Density, density of states near the Fermi level, mean nearest-neighbour distance and maximum atomic spin moment of crystals of three elements

The table lists density, density of states near the Fermi level, mean nearest-neighbour distance and maximum atomic spin moment for 8 crystals of three elements, calculated with PBEsol in Quantum ESPRESSO.

| crystal | structure | density (g/cm³) | DOS within 0.2 eV of the Fermi level (states/eV per atom) | mean nearest-neighbour distance (Å) | max. spin moment of an atom (μB) |
|---|---|---|---|---|---|
| VBeN2 | P6_3/mmc | 4.9 | 0.4 | 1.94 | 0.38 |
| TaCrC2 | P4/mmm | 10.7 | 0.6 | 2.15 | 1.80 |
| Co5Ni4Pd | P3m1 | 9.7 | 1.0 | 2.43 | 1.85 |
| MnCuAs | P4/nmm | 7.9 | 0.7 | 2.44 | 2.92 |
| Fe2Co3Pd | P3m1 | 9.4 | 1.0 | 2.45 | 2.58 |
| Fe2Co3Ni3 | P4mm | 9.1 | 0.8 | 2.45 | 2.70 |
| Mn2TeSe | P-4m2 | 4.8 | 0.5 | 2.57 | 4.17 |
| Mn3Zn4Pt | Cmmm | 9.8 | 0.7 | 2.61 | 3.09 |

The largest maximum atomic spin moment belongs to Mn2TeSe, at 4.17 μB. The smallest belongs to VBeN2, at 0.38 μB. In most cases, the larger the mean nearest-neighbour distance, the larger the maximum atomic spin moment. One exception: Fe2Co3Pd, with mean nearest-neighbour distance 2.45 Å, has a maximum atomic spin moment of 2.58 μB, while MnCuAs, with mean nearest-neighbour distance 2.44 Å, has 2.92 μB. So Fe2Co3Pd has the larger mean nearest-neighbour distance but its maximum atomic spin moment is smaller. Of the crystals listed, 3 contain manganese. Their mean maximum atomic spin moment is 3.39 μB, against 1.86 μB for the others.